**Vanadium-doped crystals: substitution energy, change in volume per atom, distance to the site's neighbours and density of states near the Fermi level**

The table contains 9 vanadium-doped crystals together with their substitution energy, change in volume per atom, distance to the site's neighbours and density of states near the Fermi level, which were calculated with r2SCAN+rVV10 in the unnamed code.

| crystal | crystal structure | defect | substitution energy (eV) | change in volume (%) | mean distance to neighbours (Å) | DOS within 0.4 eV of the Fermi level (states/eV per atom) |
|---|---|---|---|---|---|---|
| ZrTa2C3 | P-3m1 | V-doped, cell of 24 atoms | 1.860 | -2.394 | 2.2377 | 0.330 |
| ReMo3S8 | Pmm2 | V-doped, cell of 24 atoms | -0.552 | -2.188 | 2.3499 | 0.241 |
| Ta2GaC | P6_3/mmc | V-doped, cell of 32 atoms | 0.110 | -0.921 | 2.0744 | 0.355 |
| MoN | P6_3mc | V-doped, cell of 32 atoms | -1.334 | -0.804 | 2.1156 | 0.393 |
| IrO2 | P4_2/mnm | V-doped, cell of 24 atoms | -5.053 | -0.790 | 1.9361 | 0.425 |
| Ti3AlC2 | P6_3/mmc | V-doped, cell of 48 atoms | 0.434 | -0.682 | 1.9967 | 0.297 |
| Ta3Au | Pm-3n | V-doped, cell of 32 atoms | -0.133 | -0.671 | 2.9931 | 1.016 |
| TaMoS4 | P-6m2 | V-doped, +1% biaxial strain in the (0001) plane, cell of 24 atoms | 0.031 | -0.622 | 2.3723 | 0.422 |
| Cr23C6 | Fm-3m | V-doped, cell of 29 atoms | -0.574 | 0.456 | 2.5529 | 0.778 |

Crystals with a larger change in volume per atom tended to have a higher density of states near the Fermi level as well. This did not hold for V-doped Ti3AlC2 and V-doped Ta2GaC. The change in volume per atom of V-doped Ti3AlC2 was larger, -0.682 % against -0.921 %, yet its density of states near the Fermi level was lower, 0.297 states/eV per atom against 0.355 states/eV per atom. Of all the crystals in the table, V-doped Ta3Au had the highest density of states near the Fermi level (1.016 states/eV per atom), and V-doped ReMo3S8 had the lowest density of states near the Fermi level (0.241 states/eV per atom). V-doped Ti3AlC2 and V-doped Ta3Au had almost the same change in volume per atom (-0.682 % and -0.671 %), but their density of states near the Fermi level differed clearly, at 0.297 states/eV per atom and 1.016 states/eV per atom. All defects were treated as neutral. Their energies referred to atoms exchanged with the pure elements.